For each of 10 fluorine-doped crystals, the table records the distance to the site's neighbours and change in volume per atom as calculated with PET-MAD-S 1.6 in UPET.

| crystal | crystal structure | defect | mean distance to neighbours (Å) | change in volume (%) |
|---|---|---|---|---|
| CuPN2 | I-42d | F-doped, cell of 32 atoms | 1.903 | 2.549 |
| TiH2 | fluorite | F-doped, cell of 24 atoms | 2.049 | 3.857 |
| BaRuO3 | P6_3/mmc | F-doped, cell of 30 atoms | 2.175 | 0.343 |
| Ti2C | R-3m | F-doped, cell of 36 atoms | 2.220 | −0.243 |
| Os3Sn15O14 | Cm | F-doped, cell of 32 atoms | 2.257 | 0.774 |
| TiN | I4/mmm | F-doped, +0.75% biaxial strain in the (001) plane, cell of 32 atoms | 2.301 | 0.543 |
| HfWCN | P3m1 | F-doped, cell of 36 atoms | 2.345 | 0.508 |
| TiSn3Se4S4 | Cm | F-doped, cell of 24 atoms | 2.433 | 0.571 |
| TaMoCN | R3m | F-doped, cell of 28 atoms | 2.497 | 1.494 |
| Si7C | P-43m | F-doped, cell of 32 atoms | 2.768 | 5.306 |

The change in volume per atom ranges from −0.243 % for F-doped Ti2C to 5.306 % for F-doped Si7C. Sorting the crystals by change in volume per atom leaves the distance to the site's neighbours without any clear pattern.